Calculated values of density, formation energy and mean nearest-neighbour distance for crystals that contain nickel

The table reports density, formation energy and mean nearest-neighbour distance for 7 crystals that contain nickel. These values were not measured but calculated, with PBEsol in VASP 6.6.1. It should be kept in mind that the mean atomic mass follows from the formula and is not a calculated result.

```
crystal            density (g/cm³)  mean atomic mass (u)  formation energy (eV/atom)  mean nearest-neighbour distance (Å)
Ba3NiO4 (I4/mmm)             6.626                  66.8                       −2.19                                2.191
BaSr3Ni4O8 (Imm2)            5.620                  47.7                       −1.91                                2.043
NiSbO3 (P4mm)                6.919                  45.7                       −0.98                                1.955
LuNi2Si2 (I4/mmm)            8.202                  69.7                       −0.89                                2.408
Al2NiRu (P2_1)               6.841                  53.4                       −0.54                                2.437
TaNi3 (P6_3/mmc)            12.479                  89.3                       −0.37                                2.495
Co2NiAs2Cl2 (Cm)             6.020                  56.8                       −0.18                                2.208
```

Crystals with a larger mean nearest-neighbour distance tend to have a higher mean atomic mass as well. One deviation is seen for Al2NiRu compared with Ba3NiO4: the mean nearest-neighbour distance is larger for Al2NiRu (2.437 Å) than for Ba3NiO4 (2.191 Å), whereas the mean atomic mass of Al2NiRu (53.4 u) is lower than that of Ba3NiO4 (66.8 u). The largest mean nearest-neighbour distance in the table is found for TaNi3 (2.495 Å), and the smallest mean nearest-neighbour distance for NiSbO3 (1.955 Å).